**Volume per atom and formation energy of crystals of space group P2_1/m**

This table records the calculated volume per atom and formation energy for 10 crystals of space group P2_1/m. All calculations were done with PBEsol in the unnamed code.

| crystal | volume per atom (Å³) | formation energy (eV/atom) |
|---|---|---|
| Ni2SiGe | 12.46 | −0.476 |
| ZrRuSi | 15.77 | −0.924 |
| HfTaSi4 | 15.22 | −0.499 |
| AlAg | 16.58 | −0.092 |
| Th2P2SeS | 21.57 | −1.556 |
| GeSn2As4 | 29.62 | 0.194 |
| CoNiRu | 11.42 | 0.136 |
| Pt2SiGe | 15.56 | −0.624 |
| Pd2SiGe | 15.19 | −0.567 |
| HfTiSi4 | 14.93 | −0.654 |

GeSn2As4 gave the largest volume per atom of all the crystals listed (29.62 Å³), and CoNiRu gave the smallest volume per atom (11.42 Å³). The values did not reveal any clear link between the volume per atom and the formation energy. For Ni2SiGe 12.46 Å³, Pd2SiGe 15.19 Å³, Pt2SiGe 15.56 Å³, which differed only in one element taken from further down the same group, the volume per atom rose at each step.